The mean nearest-neighbour distance and effective hole mass in this table were calculated for 7 crystals of space group R3m that contain sulfur with PW91. The calculations were run in SIESTA.

```
crystal	mean nearest-neighbour distance (Å)	hole mass (mₑ)
Mg4CdS5	2.4901	0.634
Mg3Cd2TeS4	2.5434	0.321
MgCd4SeS4	2.5547	0.403
Zn4CdS5	2.3672	0.544
Mg3Hg2SeS4	2.5275	0.251
MgZn4S5	2.3780	0.477
Cd4HgS5	2.5732	0.251
```

The mean nearest-neighbour distance is largest for Cd4HgS5 and smallest for Zn4CdS5, with values of 2.5732 Å and 2.3672 Å. Where the mean nearest-neighbour distance is larger, the effective hole mass is mostly smaller. MgCd4SeS4 goes against this trend. Its mean nearest-neighbour distance is larger than that of Mg3Hg2SeS4, 2.5547 Å against 2.5275 Å. Yet its effective hole mass is larger, 0.403 mₑ against 0.251 mₑ.

Whether each of these crystals can actually be made is not decided by such calculations, and some exist only on paper.